Here are the density and volume per atom I calculated for 7 crystals that contain titanium, using PW91 as implemented in VASP 6.6.1. Unlike the other columns, the mean atomic mass was not calculated but simply taken from the formula.

| crystal | structure | density (g/cm³) | volume per atom (Å³) | mean atomic mass (u) |
|---|---|---|---|---|
| TiO2 | P4_2/mnm | 4.16 | 10.64 | 26.6 |
| TiC | WC type | 4.59 | 10.83 | 29.9 |
| BaTiO3 | Amm2 | 5.75 | 13.47 | 46.6 |
| TiSi2 | Fddd | 4.04 | 14.24 | 34.7 |
| TiPd | P4/mmm | 8.20 | 15.62 | 77.1 |
| TiPt | CsCl type | 12.50 | 16.14 | 121.5 |
| TiO | P4/mmm | 3.20 | 16.58 | 31.9 |

The density ranges from 3.20 g/cm³ for TiO up to 12.50 g/cm³ for TiPt. The mean atomic mass follows the density fairly well, in the sense that crystals whose density is higher mostly have a higher mean atomic mass too. Not every pair fits, though. TiO2 has a density of 4.16 g/cm³ and TiO one of 3.20 g/cm³, so TiO2 is the one with the higher density, and still its mean atomic mass of 26.6 u is lower than the 31.9 u of TiO. TiO is the less dense of the two even though its atoms are heavier, because they take up more room, 16.58 Å³ per atom against 10.64 Å³ for TiO2. Since density is the mean atomic mass divided by the volume per atom, this accounts for it entirely. Among the crystals that contain oxygen, of which there are 3, the mean density comes to 4.37 g/cm³. The other crystals have a mean of 7.33 g/cm³.